**Calculated outward shift of the neighbours, maximum shift of a host atom and defect formation energy for zinc vacancies in crystals that contain sulfur**

Using VASP with PBEsol, I calculated the outward shift of the neighbours, maximum shift of a host atom and defect formation energy of 12 zinc vacancies in crystals that contain sulfur, as listed below.

| crystal | crystal structure | defect | mean outward shift of neighbours (Å) | max. shift of a host atom (Å) | defect formation energy (eV) |
|---|---|---|---|---|---|
| Mg3ZnS4 | Pm-3m | Zn vacancy, cell of 31 atoms | 0.2 | 0.2 | 2.4 |
| MgZnCdS3 | P3m1 | Zn vacancy, cell of 23 atoms | 0.1 | 0.1 | 4.2 |
| Zn2CdHgS4 | P3m1 | Zn vacancy (site 1 of 2), +2.4% biaxial strain in the (0001) plane, cell of 31 atoms | 0.0 | 0.2 | 3.7 |
| Mg2Zn3SeS4 | R3m | Zn vacancy (site 3 of 3), cell of 39 atoms | 0.0 | 0.1 | 4.2 |
| MgZn3S4 | P3m1 | Zn vacancy (site 1 of 3), cell of 31 atoms | 0.0 | 0.1 | 4.2 |
| ZnS | P6_3mc | Zn vacancy (site 2 of 2), +1.6% biaxial strain in the (0001) plane, cell of 31 atoms | 0.0 | 0.1 | 4.1 |
| Zn5SeS4 | R3m | Zn vacancy (site 5 of 5), cell of 29 atoms | −0.1 | 0.1 | 3.9 |
| ZnCdSeS | R3m | Zn vacancy, cell of 27 atoms | −0.1 | 0.2 | 3.6 |
| Zn6Se5S | Cm | Zn vacancy (site 4 of 6), cell of 23 atoms | −0.1 | 0.1 | 3.2 |
| Zn3Cd2Se2S3 | R3m | Zn vacancy (site 3 of 3), cell of 29 atoms | −0.1 | 0.2 | 3.5 |
| Zn2SeS | R3m | Zn vacancy (next to 1 S and 3 Se), cell of 27 atoms | −0.2 | 0.2 | 3.3 |
| Zn4Hg2SeS5 | R3m | Zn vacancy (site 1 of 4), cell of 35 atoms | −0.2 | 0.3 | 2.8 |

There was a general tendency for a higher defect formation energy to go with a smaller maximum shift of a host atom. The Zn vacancy in Zn2CdHgS4 and the Zn vacancy in Zn6Se5S did not fit this. The defect formation energy of the Zn vacancy in Zn2CdHgS4 was higher (3.7 eV against 3.2 eV), but its maximum shift of a host atom was larger, 0.2 Å against 0.1 Å.